Elemental crystals: elastic constant C12, density and mean nearest-neighbour distance

The table below lists the elastic constant C12, density and mean nearest-neighbour distance of 13 elemental crystals, calculated with PET-OMat-S in UPET.

| crystal | structure | C12 (GPa) | density (g/cm³) | mean nearest-neighbour distance (Å) |
|---|---|---|---|---|
| Ru | hcp | 171.6 | 12.2 | 2.659 |
| Bi | fcc | 44.1 | 11.1 | 3.533 |
| Bi | R-3m | 21.1 | 9.5 | 3.100 |
| Co | fcc | 132.7 | 9.0 | 2.486 |
| Gd | hcp | 14.7 | 8.0 | 3.558 |
| Sb | fcc | 61.5 | 7.4 | 3.384 |
| Zr | P6/mmm | 82.4 | 6.5 | 2.993 |
| Ge | fcc | 62.1 | 6.2 | 3.012 |
| As | Pm-3m | 29.6 | 6.1 | 2.731 |
| Te | P3_221 | 14.8 | 6.0 | 2.885 |
| S | Pm-3m | 67.2 | 3.1 | 2.583 |
| Al | fcc | 61.8 | 2.7 | 2.853 |
| K | fcc | 3.5 | 0.9 | 4.704 |

Compare the mean nearest-neighbour distance and elastic constant C12 columns: a larger mean nearest-neighbour distance tends to go with a lower elastic constant C12. An exception is Sb: its mean nearest-neighbour distance is larger than that of Te (3.384 Å against 2.885 Å), yet its elastic constant C12 is higher (61.5 GPa against 14.8 GPa). The same happens with Ge and As: the mean nearest-neighbour distance of Ge is larger (3.012 Å against 2.731 Å), but its elastic constant C12 of 62.1 GPa is higher than the 29.6 GPa of As. The highest elastic constant C12 in the table belongs to Ru (171.6 GPa), the lowest to K (3.5 GPa).